Below you'll find mean nearest-neighbour distance and work function for 11 single layers that contain tellurium. These are calculated values (PBE, run in CP2K).

| crystal | mean nearest-neighbour distance (Å) | work function (eV) |
|---|---|---|
| Zr2SnTeSe3S2 | 2.6659 | 5.5 |
| ZrHf2TiTeSe7 | 2.6578 | 5.3 |
| Ta2Nb2Te4SeS3 | 2.5828 | 5.1 |
| GaSbTe2Se | 2.8582 | 5.0 |
| NbWTe3Se | 2.6847 | 5.0 |
| ZrTaTe2S2 | 2.6208 | 4.8 |
| TiTaTe2S2 | 2.5705 | 4.8 |
| HfTaTe2S2 | 2.6147 | 4.7 |
| Au2Te2Se | 2.7663 | 4.2 |
| SnTe5 | 2.9724 | 4.1 |
| Ta2SiTe2 | 2.6590 | 3.9 |

Comparing the work function with the mean nearest-neighbour distance across the table, there is no clear pattern. The largest work function here belongs to Zr2SnTeSe3S2, at 5.5 eV. The smallest work function belongs to Ta2SiTe2, at 3.9 eV.